**The electron affinity and ionisation energy of films that contain silver from calculation**

Calculations with PBE in VASP gave the electron affinity and ionisation energy for 13 films that contain silver, which are tabulated below.

| crystal | crystal structure | film | electron affinity (eV) | ionisation energy (eV) |
|---|---|---|---|---|
| InAgSe2(110) | I-42d | 8.8 Å | 4.599 | 5.61 |
| TaAgS3(110) | Cmcm | 6.6 Å | 4.965 | 5.39 |
| AgBiAsI(11-20) | P3m1 | 8.5 Å | 4.530 | 5.17 |
| CuAgAs2S2(100) | Pmn2_1 | 3.9 Å | 4.737 | 5.10 |
| Na3Ag2F5(010) | Immm | 7.3 Å | 3.554 | 5.06 |
| AgSnTeSe(11-20) | R3m | 8.4 Å | 4.749 | 5.00 |
| Cs3RbAg2Au6Se6(010) | – | 11 Å, Ag at the surface | 3.546 | 4.57 |
| Ag2Te(001) | P2_1/c | 7.7 Å | 3.887 | 4.41 |
| AgBiO2(110) | Pmc2_1 | 7.0 Å | 2.731 | 3.94 |
| TlAgSe(010) | Pnma | 4.7 Å | 2.919 | 3.88 |
| Ba2AgAuBi2(11-20) | P-6m2 | 5.0 Å | 2.857 | 3.56 |
| Li2AgSb(100) | Cmcm | 4.0 Å | 2.769 | 2.97 |
| Li2AgP(0001) | P6_3/mmc | 7.7 Å | 1.971 | 2.08 |

The data showed a general tendency for the ionisation energy to be higher where the electron affinity was larger. The tendency did not hold for AgSnTeSe(11-20) compared with AgBiAsI(11-20): with a larger electron affinity (4.749 eV against 4.530 eV), AgSnTeSe(11-20) had a lower ionisation energy, 5.00 eV against 5.17 eV. A second deviation was observed for Ba2AgAuBi2(11-20), whose electron affinity of 2.857 eV exceeded the 2.731 eV of AgBiO2(110), and whose ionisation energy of 3.56 eV was nonetheless lower than that of AgBiO2(110) (3.94 eV).